# Maximum shift of a host atom, density of states near the Fermi level and defect formation energy of nitrogen vacancies

This table holds calculated values of the maximum shift of a host atom, density of states near the Fermi level and defect formation energy for 12 nitrogen vacancies. All calculations used PBE and were run in VASP.

```
crystal    crystal structure                                                                               defect  max. shift of a host atom (Å)  DOS within 0.4 eV of the Fermi level (states/eV per atom)  defect formation energy (eV)
ScTaN2              P6_3/mmc                                                          N vacancy, cell of 31 atoms                           0.04                                                      0.168                           4.0
Sc3TiN4                Pm-3m                                           N vacancy (next to 6 Sc), cell of 31 atoms                           0.06                                                      0.221                           3.7
Zr3CN2                 P-3m1                                                          N vacancy, cell of 23 atoms                           0.06                                                      0.311                           3.1
Hf3NbN4                Pm-3m                                           N vacancy (next to 6 Hf), cell of 31 atoms                           0.02                                                      0.386                           3.1
ScV4N5                P4/mmm                                            N vacancy (3-fold site), cell of 29 atoms                           0.26                                                      0.631                           3.0
TaMoN                 P4/nmm                                                          N vacancy, cell of 23 atoms                           0.12                                                      0.400                           2.8
Hf2Ti2CN3               R-3m                                           N vacancy (next to 6 Ti), cell of 31 atoms                           0.10                                                      0.348                           2.6
ZrTaCN                   R3m                                                          N vacancy, cell of 27 atoms                           0.07                                                      0.336                           2.2
Ti4NbN5                 C2/m                                  N vacancy (next to 2 Nb and 4 Ti), cell of 29 atoms                           0.08                                                      0.453                           2.1
Ba3N                P6_3/mcm                                                          N vacancy, cell of 23 atoms                           0.24                                                      1.089                           0.5
TaWN2                   P3m1  N vacancy (next to 4 W), +0.8% biaxial strain in the (0001) plane, cell of 31 atoms                           0.19                                                      0.420                           0.5
In2PN                    R3m                                                          N vacancy, cell of 27 atoms                           0.61                                                      0.194                           0.2
```

The largest maximum shift of a host atom belongs to the N vacancy in In2PN, at 0.61 Å. The smallest belongs to the N vacancy in Hf3NbN4, at 0.02 Å. As a rule, the maximum shift of a host atom tends to be smaller where the defect formation energy is higher. An example that does not fit is the N vacancy in ScV4N5, whose defect formation energy (3.0 eV) is higher than that of the N vacancy in Ti4NbN5 (2.1 eV), although its maximum shift of a host atom (0.26 Å) is larger than that of the N vacancy in Ti4NbN5 (0.08 Å). The defects are neutral, and their energies are for atoms exchanged with the pure elements.